The refractive indices at 193 nm of 7 crystals that contain oxygen were calculated with HSE06, using VASP 6.6.1, and are given in the table. The mean atomic mass column comes from the formula, not from the calculations.

```
crystal	refractive index at 193 nm	mean atomic mass (u)
W3MoO12 (I4mm)	2.086	52.47
TiSnO3 (P4mm)	2.579	42.91
ZrGeO3 (cubic perovskite)	1.838	42.37
VCuO3 (R-3)	1.585	32.50
KO (P4_2/mnm)	1.620	27.55
NaO (P4_2/mnm)	1.494	19.49
LiO (P4_2/mnm)	1.695	11.47
```

- Mean atomic mass tends to be higher where refractive index at 193 nm is higher.
- One exception: the refractive index at 193 nm of LiO is higher than that of VCuO3, 1.695 against 1.585, yet its mean atomic mass, 11.47 u, is lower than 32.50 u.
- TiSnO3 has the highest refractive index at 193 nm at 2.579. NaO has the lowest refractive index at 193 nm at 1.494.